Below are density of states near the Fermi level and maximum atomic spin moment for 15 crystals that contain niobium. These are calculated values, obtained with LDA in VASP. Mean atomic masses are given from the formula and are not calculation results. Whether every crystal here can be made is not shown by these calculations. Some are known only on paper.

| crystal | DOS within 0.2 eV of the Fermi level (states/eV per atom) | max. spin moment of an atom (μB) | mean atomic mass (u) |
|---|---|---|---|
| NbVS4 (P-6m2) | 0.869 | 0.342 | 45.35 |
| NbReSe3S (P3m1) | 0.747 | 0.000 | 91.35 |
| TiNbO4 (P-4m2) | 0.788 | 0.411 | 34.13 |
| Hf2NbCr2N5 (R3m) | 0.469 | 1.895 | 62.39 |
| NbMnGe (P-62m) | 0.791 | 0.524 | 73.49 |
| Nb4CrN5 (R-3m) | 0.475 | 1.668 | 49.37 |
| NbAlCo6 (P4/mmm) | 1.288 | 0.570 | 59.19 |
| NbVO4 (P-6m2) | 0.753 | 0.120 | 34.64 |
| TaNbCr2CN3 (P4mm) | 0.621 | 2.128 | 53.98 |
| NbVSe4 (P-6m2) | 0.780 | 0.683 | 76.62 |
| Nb2VC (P6_3/mmc) | 0.966 | 0.000 | 62.19 |
| NbCrN2 (R-3m) | 0.503 | 1.701 | 43.23 |
| TaNbCrC3 (I4mm) | 0.548 | 1.493 | 60.31 |
| Nb2CrCN2 (P-3m1) | 0.396 | 2.076 | 46.31 |
| TaNbCrC3 (P3m1) | 0.590 | 1.270 | 60.31 |

Consider NbVO4 0.120 μB, NbVS4 0.342 μB, NbVSe4 0.683 μB. Only one element differs, moving down a group, and the maximum atomic spin moment rises throughout. The maximum atomic spin moment and the density of states near the Fermi level tend to move in opposite directions in this table. NbAlCo6 and NbReSe3S go against this tendency. NbAlCo6 has the larger maximum atomic spin moment of the two (0.570 μB against 0.000 μB). Yet its density of states near the Fermi level is higher: 1.288 states/eV per atom against 0.747 states/eV per atom.